The data set covers 7 crystals of three elements. Their minimum direct gaps are computed values, from PBE+D3 calculations run in CP2K 2026.2. Geometry relaxation was done separately with LDA, and the resulting structures were used as they stood. Mean atomic masses are included for reference and are derived from the formulae, not from the calculations.

\begin{tabular}{lrrr}
\hline
crystal & structure & minimum direct gap (eV) & mean atomic mass (u) \\
\hline
Zn2CdTe3 & P3m1 & 1.013 & 104 \\
Ag3AuS2 & R32 & 1.582 & 97 \\
Zn4SeS3 & P3m1 & 1.796 & 55 \\
AlInO3 & R3c & 2.681 & 38 \\
LaAlO3 & R-3c & 3.962 & 43 \\
BaCO3 & Pnma & 4.457 & 39 \\
Li6MgCl8 & Fm-3m & 6.408 & 23 \\
\hline
\end{tabular}

Sorting the table by minimum direct gap shows that the mean atomic mass is mostly lower where the minimum direct gap is larger, though not in every case. LaAlO3 and AlInO3 go against this tendency. The minimum direct gap of LaAlO3 is larger (3.962 eV compared with 2.681 eV), but its mean atomic mass, at 43 u, is higher than the 38 u of AlInO3. Of the crystals listed, Zn2CdTe3 has the smallest minimum direct gap (1.013 eV) and Li6MgCl8 the largest (6.408 eV).